A comparison of crystals that contain oxygen by Poisson's ratio, shear modulus and mean nearest-neighbour distance

In the table I have put together the Poisson's ratio, shear modulus and mean nearest-neighbour distance of 16 crystals that contain oxygen. I calculated every value myself in SevenNet 0.13.0 at the SevenNet-0 level.

```json
[
  {"crystal": "Ca2NbBiO6", "structure": "Amm2", "Poisson's ratio": 0.40, "shear modulus (GPa)": 9, "mean nearest-neighbour distance (Å)": 2.025},
  {"crystal": "NbCrO4", "structure": "Cmcm", "Poisson's ratio": 0.33, "shear modulus (GPa)": 32, "mean nearest-neighbour distance (Å)": 1.892},
  {"crystal": "CaZn5O6", "structure": "R3", "Poisson's ratio": 0.37, "shear modulus (GPa)": 33, "mean nearest-neighbour distance (Å)": 2.021},
  {"crystal": "Y2HfGeO7", "structure": "Cm", "Poisson's ratio": 0.34, "shear modulus (GPa)": 37, "mean nearest-neighbour distance (Å)": 1.926},
  {"crystal": "TiRuPb2O6", "structure": "Fm-3m", "Poisson's ratio": 0.39, "shear modulus (GPa)": 40, "mean nearest-neighbour distance (Å)": 2.149},
  {"crystal": "ZnCdSi2O6", "structure": "C2/c", "Poisson's ratio": 0.29, "shear modulus (GPa)": 40, "mean nearest-neighbour distance (Å)": 1.737},
  {"crystal": "BaSr3In4O10", "structure": "P1", "Poisson's ratio": 0.32, "shear modulus (GPa)": 41, "mean nearest-neighbour distance (Å)": 2.203},
  {"crystal": "SrHf2Si6PbO18", "structure": "P312", "Poisson's ratio": 0.30, "shear modulus (GPa)": 47, "mean nearest-neighbour distance (Å)": 1.741},
  {"crystal": "MgGeSnO5", "structure": "Amm2", "Poisson's ratio": 0.31, "shear modulus (GPa)": 61, "mean nearest-neighbour distance (Å)": 1.960},
  {"crystal": "GePbO4", "structure": "Cmmm", "Poisson's ratio": 0.31, "shear modulus (GPa)": 61, "mean nearest-neighbour distance (Å)": 1.973},
  {"crystal": "AlInO3", "structure": "cubic perovskite", "Poisson's ratio": 0.34, "shear modulus (GPa)": 69, "mean nearest-neighbour distance (Å)": 2.011},
  {"crystal": "Ba4ZrTi2SnO12", "structure": "Pmm2", "Poisson's ratio": 0.25, "shear modulus (GPa)": 72, "mean nearest-neighbour distance (Å)": 2.144},
  {"crystal": "ReMoO6", "structure": "P4mm", "Poisson's ratio": 0.28, "shear modulus (GPa)": 77, "mean nearest-neighbour distance (Å)": 1.822},
  {"crystal": "Ba2TiTaO6", "structure": "Fm-3m", "Poisson's ratio": 0.28, "shear modulus (GPa)": 80, "mean nearest-neighbour distance (Å)": 2.208},
  {"crystal": "HfO2", "structure": "rutile", "Poisson's ratio": 0.29, "shear modulus (GPa)": 94, "mean nearest-neighbour distance (Å)": 2.097},
  {"crystal": "Hf2SiGeO8", "structure": "P2/m", "Poisson's ratio": 0.28, "shear modulus (GPa)": 114, "mean nearest-neighbour distance (Å)": 1.899}
]
```

Of all the crystals in the table, Ba2TiTaO6 has the largest mean nearest-neighbour distance (2.208 Å) and ZnCdSi2O6 the smallest (1.737 Å). I also checked whether the Poisson's ratio depends on the mean nearest-neighbour distance, but the values in the table show no clear link. I found that TiRuPb2O6 and Ba4ZrTi2SnO12 are very close in mean nearest-neighbour distance, with 2.149 Å and 2.144 Å, while the Poisson's ratio is 0.39 for the first and 0.25 for the second.